This table gives calculated longitudinal speed of sound, Debye temperature, effective hole mass and Poisson's ratio for 9 crystals of three elements. The method is r2SCAN, and the calculations were done in the unnamed code.

```
crystal,structure,longitudinal speed of sound (km/s),elastic Debye temperature (K),hole mass (mₑ),Poisson's ratio
Zn2TeSe,R3m,4.11,251,0.2,0.292
ZnTe2O5,Pbcn,4.47,323,0.6,0.303
GaInS3,R32,5.28,312,0.7,0.350
LaTaO4,P2/c,5.48,398,1.9,0.312
Si7Ge4Sn,Cm,6.48,460,0.2,0.211
Sc4InN5,Immm,8.79,770,0.5,0.214
YSc2N3,Cmcm,8.91,775,0.4,0.196
Sc3AlN4,R-3m,10.10,914,0.4,0.213
B4PN3,P-43m,14.13,1537,0.4,0.140
```

Crystals with a higher Poisson's ratio tend to have a larger effective hole mass as well. Not every crystal fits. Zn2TeSe has the higher Poisson's ratio (0.292, against 0.196 for YSc2N3) but the smaller effective hole mass (0.2 mₑ, against 0.4 mₑ). Likewise, Si7Ge4Sn has a higher Poisson's ratio than B4PN3 (0.211 against 0.140), while its effective hole mass is smaller (0.2 mₑ against 0.4 mₑ).